## Comparing barium-doped crystals by maximum gap near the Fermi level and distance to the site's neighbours

This step of the workflow collects the maximum gap near the Fermi level and distance to the site's neighbours of 8 barium-doped crystals, each calculated with PBE using VASP.

```
crystal    crystal structure                      defect  max. gap near the Fermi level (eV)  mean distance to neighbours (Å)
K5Sr2Sb3              I4/mmm  Ba-doped, cell of 30 atoms                                 0.5                           3.9361
Cs2TeCl6               Fm-3m  Ba-doped, cell of 36 atoms                                 2.6                           3.5464
Sr2ZrSnO6               I4/m  Ba-doped, cell of 30 atoms                                 3.8                           2.8270
SrHfO3                  Imma  Ba-doped, cell of 30 atoms                                 4.0                           2.7731
La2AlGaO6                R-3  Ba-doped, cell of 30 atoms                                 4.2                           2.6634
LaYScAlO6                 R3  Ba-doped, cell of 40 atoms                                 4.5                           2.5401
SrCl2               fluorite  Ba-doped, cell of 24 atoms                                 5.2                           3.1425
LuF3                   P-3m1  Ba-doped, cell of 36 atoms                                 7.3                           2.5644
```

At 3.9361 Å, the distance to the site's neighbours of Ba-doped K5Sr2Sb3 is the largest in this set, while Ba-doped LaYScAlO6 has the smallest distance to the site's neighbours, 2.5401 Å. As a general tendency, the maximum gap near the Fermi level and the distance to the site's neighbours move in opposite directions: crystals whose maximum gap near the Fermi level is larger usually have a smaller distance to the site's neighbours. One exception is Ba-doped SrCl2 compared with Ba-doped SrHfO3: its maximum gap near the Fermi level is larger, 5.2 eV against 4.0 eV, but its distance to the site's neighbours of 3.1425 Å is larger than the 2.7731 Å of Ba-doped SrHfO3. Among the crystals, 4 contain oxygen. Their mean distance to the site's neighbours is 2.7009 Å, compared with 3.2974 Å for the remaining ones.